## Computed minimum optical phonon frequency, band gap, mean nearest-neighbour distance and maximum zone-centre phonon frequency without LO shift for crystals that contain selenium

We calculated the minimum optical phonon frequency, band gap, mean nearest-neighbour distance and maximum zone-centre phonon frequency without LO shift of 9 crystals that contain selenium. The method was r2SCAN+rVV10. The calculations ran in the unnamed plane-wave code.

```json
[
  {"crystal": "Al4Se3S", "structure": "P3m1", "min. optical phonon at Γ (cm⁻¹)": 21, "band gap (eV)": 1.48, "mean nearest-neighbour distance (Å)": 2.41, "max. phonon at Γ, no LO shift (cm⁻¹)": 471.5},
  {"crystal": "Mo4Te3Se3S2", "structure": "P3m1", "min. optical phonon at Γ (cm⁻¹)": 16, "band gap (eV)": 0.00, "mean nearest-neighbour distance (Å)": 2.56, "max. phonon at Γ, no LO shift (cm⁻¹)": 419.9},
  {"crystal": "Ge2TeSe2S", "structure": "P3m1", "min. optical phonon at Γ (cm⁻¹)": 24, "band gap (eV)": 0.00, "mean nearest-neighbour distance (Å)": 2.57, "max. phonon at Γ, no LO shift (cm⁻¹)": 349.1},
  {"crystal": "TiSnSe2S2", "structure": "P3m1", "min. optical phonon at Γ (cm⁻¹)": 25, "band gap (eV)": 0.33, "mean nearest-neighbour distance (Å)": 2.55, "max. phonon at Γ, no LO shift (cm⁻¹)": 346.9},
  {"crystal": "Zr2SeS3", "structure": "P3m1", "min. optical phonon at Γ (cm⁻¹)": 28, "band gap (eV)": 0.86, "mean nearest-neighbour distance (Å)": 2.59, "max. phonon at Γ, no LO shift (cm⁻¹)": 340.9},
  {"crystal": "Mo2Te3Se", "structure": "P3m1", "min. optical phonon at Γ (cm⁻¹)": 24, "band gap (eV)": 0.67, "mean nearest-neighbour distance (Å)": 2.66, "max. phonon at Γ, no LO shift (cm⁻¹)": 318.2},
  {"crystal": "Sc2Se3", "structure": "Pnma", "min. optical phonon at Γ (cm⁻¹)": 60, "band gap (eV)": 0.44, "mean nearest-neighbour distance (Å)": 2.74, "max. phonon at Γ, no LO shift (cm⁻¹)": 278.1},
  {"crystal": "Cu2SeS", "structure": "P-6m2", "min. optical phonon at Γ (cm⁻¹)": 92, "band gap (eV)": 0.00, "mean nearest-neighbour distance (Å)": 2.48, "max. phonon at Γ, no LO shift (cm⁻¹)": 231.1},
  {"crystal": "InSe", "structure": "P-6m2", "min. optical phonon at Γ (cm⁻¹)": 18, "band gap (eV)": 0.80, "mean nearest-neighbour distance (Å)": 2.64, "max. phonon at Γ, no LO shift (cm⁻¹)": 228.5}
]
```

For these crystals, knowing the band gap does not help to guess the minimum optical phonon frequency. The mean band gap is 0.22 eV for the 3 crystals that contain tellurium. It is 0.65 eV for the others. Whether all of these crystals can be made is not answered by such calculations. Some of them have only been studied on paper.